## A worked example: longitudinal speed of sound, Debye temperature and density in crystals of space group Pmm2

We calculated the longitudinal speed of sound, Debye temperature and density of 16 crystals of space group Pmm2 with MACE-MPA-0, running the calculations in MACE 0.3.16. The table gathers the results. One column needs no calculation at all: the mean atomic mass comes straight from the formula.

| crystal | mean atomic mass (u) | longitudinal speed of sound (km/s) | elastic Debye temperature (K) | density (g/cm³) |
|---|---|---|---|---|
| Fe2Ni2PdPt3 | 115.1 | 4.916 | 353.40 | 13.8 |
| GaTlAsP | 95.0 | 3.744 | 208.64 | 6.1 |
| TaVN2 | 65.0 | 6.682 | 534.13 | 10.9 |
| FeNi6Pt | 75.4 | 5.426 | 405.45 | 10.7 |
| BaZr2SnO6 | 53.4 | 6.072 | 433.41 | 5.8 |
| VWC2 | 64.7 | 7.701 | 642.72 | 10.9 |
| Ta2WMoP4 | 95.7 | 6.026 | 466.23 | 10.8 |
| CoNiPd2 | 82.6 | 5.164 | 363.55 | 10.2 |
| Al4Ni2RhIr | 65.1 | 5.979 | 435.40 | 8.4 |
| CaTi2PbO6 | 43.9 | 5.035 | 389.41 | 5.3 |
| Ni3Cu3Sn2 | 75.5 | 4.593 | 316.68 | 9.2 |
| Ti4TeO7 | 35.9 | 4.843 | 347.63 | 4.2 |
| Zr3HfC2N2 | 63.0 | 7.668 | 645.48 | 8.3 |
| Zn4Te2SeS | 78.5 | 4.021 | 240.56 | 5.0 |
| Mo2AsN | 70.2 | 5.755 | 347.01 | 8.9 |
| FeCo2Ni | 58.1 | 5.597 | 426.73 | 8.6 |

In this table, Debye temperature and longitudinal speed of sound tend to move in the same direction, with a higher Debye temperature in most cases pairing with a higher longitudinal speed of sound. CaTi2PbO6 and Mo2AsN run against this tendency. CaTi2PbO6 has the higher Debye temperature of the two (389.41 K and 347.01 K), while its longitudinal speed of sound is lower (5.035 km/s and 5.755 km/s). Start by finding the ends of the range. VWC2 has the highest longitudinal speed of sound in the table, 7.701 km/s, and GaTlAsP has the lowest longitudinal speed of sound, 3.744 km/s.